### A table of mean nearest-neighbour distance, maximum zone-centre phonon frequency without LO shift and formation energy for crystals that contain bismuth

What the table holds is the mean nearest-neighbour distance, maximum zone-centre phonon frequency without LO shift and formation energy of 17 crystals that contain bismuth, and every value comes from a MACE-MPA-0 calculation run in MACE 0.3.16.

```
crystal                mean nearest-neighbour distance (Å)  max. phonon at Γ, no LO shift (cm⁻¹)  formation energy (eV/atom)
LuSc2BiO6 (R32)                                      2.129                                651.47                       -3.01
NaHfTiBiO6 (F-43m)                                   2.137                                854.74                       -2.59
NaBiO2 (C2/m)                                        2.198                                497.11                       -1.41
NaCaNbBiO6 (F-43m)                                   2.215                                798.63                       -2.10
Na2Bi2SeO3 (Imm2)                                    2.369                                407.43                       -1.23
ScBiSeO2 (I4mm)                                      2.383                                485.96                       -2.00
Ni6Ag2BiSb (Pmm2)                                    2.505                                268.30                        0.21
Ga3InBiAs3 (Amm2)                                    2.549                                226.51                       -0.20
Ni5CuBi2 (Amm2)                                      2.558                                212.93                        0.12
AlGa2InBi3As (Cm)                                    2.663                                255.13                       -0.03
Th2BiIO2 (P4mm)                                      2.710                                326.24                       -2.42
Al2AuBi2 (C2/c)                                      2.737                                241.07                       -0.05
AlGaBi2 (Pmc2_1)                                     2.771                                247.89                        0.04
LiTbBi (half-Heusler)                                2.879                                365.31                       -0.40
AgPtRhBi (F-43m)                                     2.880                                130.81                        0.03
Y4Bi3Sb (Pm-3m)                                      3.158                                148.45                       -0.97
BaCa2Bi2 (Cmc2_1)                                    3.280                                185.91                       -0.91
```

Nothing in the table has a formation energy above that of Ni6Ag2BiSb, 0.21 eV/atom, or below that of LuSc2BiO6, -3.01 eV/atom. On the whole, maximum zone-centre phonon frequency without LO shift and formation energy pull in opposite directions, in the sense that crystals whose maximum zone-centre phonon frequency without LO shift is higher mostly have a lower formation energy.

One exception is Ni6Ag2BiSb against Y4Bi3Sb: Ni6Ag2BiSb has the higher maximum zone-centre phonon frequency without LO shift (268.30 cm⁻¹ against 148.45 cm⁻¹), yet its formation energy is higher, 0.21 eV/atom against -0.97 eV/atom. If we take just the 7 crystals that contain oxygen, their formation energy averages -2.11 eV/atom, against -0.22 eV/atom for the other crystals.